The table below lists density, bulk modulus, Debye temperature and Poisson's ratio for 11 crystals of two elements, calculated with MACE-MPA-0 in MACE 0.3.16.

<table>
<tr><th>crystal</th><th>structure</th><th>density (g/cm³)</th><th>bulk modulus (GPa)</th><th>elastic Debye temperature (K)</th><th>Poisson's ratio</th></tr>
<tr><td>TaMo</td><td>CsCl type</td><td>13.617</td><td>271</td><td>311.84</td><td>0.37</td></tr>
<tr><td>Ru3O8</td><td>Cmmm</td><td>5.803</td><td>230</td><td>613.79</td><td>0.31</td></tr>
<tr><td>Pd2Pt3</td><td>C2/m</td><td>17.104</td><td>212</td><td>246.37</td><td>0.38</td></tr>
<tr><td>ThIr2</td><td>cubic Laves</td><td>17.872</td><td>211</td><td>202.65</td><td>0.40</td></tr>
<tr><td>ScPt5</td><td>P6/mmm</td><td>15.780</td><td>190</td><td>246.82</td><td>0.36</td></tr>
<tr><td>Si7C5</td><td>P3m1</td><td>3.003</td><td>138</td><td>801.34</td><td>0.23</td></tr>
<tr><td>SnC</td><td>wurtzite</td><td>6.656</td><td>119</td><td>357.76</td><td>0.32</td></tr>
<tr><td>SiSn3</td><td>P-4m2</td><td>5.134</td><td>48</td><td>176.29</td><td>0.37</td></tr>
<tr><td>YPb3</td><td>Cu3Au type</td><td>10.123</td><td>48</td><td>121.10</td><td>0.38</td></tr>
<tr><td>HgTe</td><td>zinc blende</td><td>7.351</td><td>38</td><td>140.83</td><td>0.33</td></tr>
<tr><td>NaPb</td><td>P4/mmm</td><td>6.546</td><td>24</td><td>145.06</td><td>0.29</td></tr>
</table>

In most pairs of crystals, the one with the higher density also has the higher Poisson's ratio. The tendency does not hold for SnC and SiSn3. With density values of 6.656 g/cm³ and 5.134 g/cm³, the Poisson's ratio of SnC is lower: 0.32 against 0.37. ScPt5 and YPb3 also break the tendency. ScPt5 has the higher density of the two, 15.780 g/cm³ against 10.123 g/cm³, but its Poisson's ratio of 0.36 is lower than the 0.38 of YPb3.